This table covers 7 crystals of space group Cmmm. Listed are Poisson's ratio, Young's modulus and mean nearest-neighbour distance, calculated at the PBEsol level with VASP.

| crystal | Poisson's ratio | Young's modulus (GPa) | mean nearest-neighbour distance (Å) |
|---|---|---|---|
| Rb2Ca2BrCl5 | 0.30 | 30.9 | 2.86 |
| Ge4TeSe3 | 0.20 | 113.0 | 2.80 |
| TiAl3 | 0.26 | 149.7 | 2.73 |
| TaMo3 | 0.31 | 300.1 | 2.70 |
| LaYRu4Si4 | 0.27 | 205.5 | 2.53 |
| HfSnO4 | 0.30 | 251.8 | 2.07 |
| NbAsO4 | 0.29 | 206.2 | 2.00 |

Of all entries, Rb2Ca2BrCl5 shows the largest mean nearest-neighbour distance and NbAsO4 the smallest: 2.86 Å against 2.00 Å. Crystals with a higher Young's modulus mostly have a smaller mean nearest-neighbour distance. The tendency does not hold for TaMo3 and NbAsO4. With Young's modulus values of 300.1 GPa and 206.2 GPa, the mean nearest-neighbour distance of TaMo3 is larger: 2.70 Å against 2.00 Å.